### Computed volume per atom, basal-plane lattice thermal conductivity at 300 K and formation energy of some crystals of two elements

The table collects calculated volume per atom, basal-plane lattice thermal conductivity at 300 K and formation energy for 13 crystals of two elements. The method was PET-MAD-S 1.6, and the program UPET.

| crystal | volume per atom (Å³) | basal-plane lattice thermal conductivity at 300 K (W/(m K)) | formation energy (eV/atom) |
|---|---|---|---|
| MgF2 (rutile) | 10.80 | 18.52 | -3.859 |
| ScN (P6_3/mmc) | 13.32 | 46.04 | -2.097 |
| ZnS (P6_3mc) | 19.59 | 36.03 | -1.024 |
| AlSb (P4_2/mnm) | 30.92 | 15.75 | -0.187 |
| CdAs2 (I4_122) | 25.57 | 2.47 | -0.137 |
| GeTe (R3m) | 27.85 | 5.03 | -0.041 |
| Si2Ge (I4_1/amd) | 20.95 | 76.96 | 0.002 |
| Si5Ge (P3m1) | 20.55 | 80.58 | 0.003 |
| Si3Ge5 (R3m) | 21.79 | 43.25 | 0.007 |
| Si11Ge (P3m1) | 20.40 | 90.81 | 0.018 |
| SiGe (P-6m2) | 21.39 | 91.56 | 0.019 |
| SiGe (wurtzite) | 21.41 | 141.29 | 0.026 |
| Si2Sn (I4_1/amd) | 24.62 | 49.95 | 0.144 |

The basal-plane lattice thermal conductivity at 300 K ranges from 2.47 W/(m K) for CdAs2 to 141.29 W/(m K) for SiGe (wurtzite). There is a tendency for basal-plane lattice thermal conductivity at 300 K and formation energy to go together: a higher basal-plane lattice thermal conductivity at 300 K generally comes with a higher formation energy. Compare ScN with GeTe. The basal-plane lattice thermal conductivity at 300 K of ScN is 46.04 W/(m K), that of GeTe 5.03 W/(m K), and yet the formation energy of ScN (-2.097 eV/atom) is lower than that of GeTe (-0.041 eV/atom). If we separate the 7 crystals that contain silicon from the rest, we find a mean basal-plane lattice thermal conductivity at 300 K of 82.06 W/(m K) for them and of 20.64 W/(m K) for the others.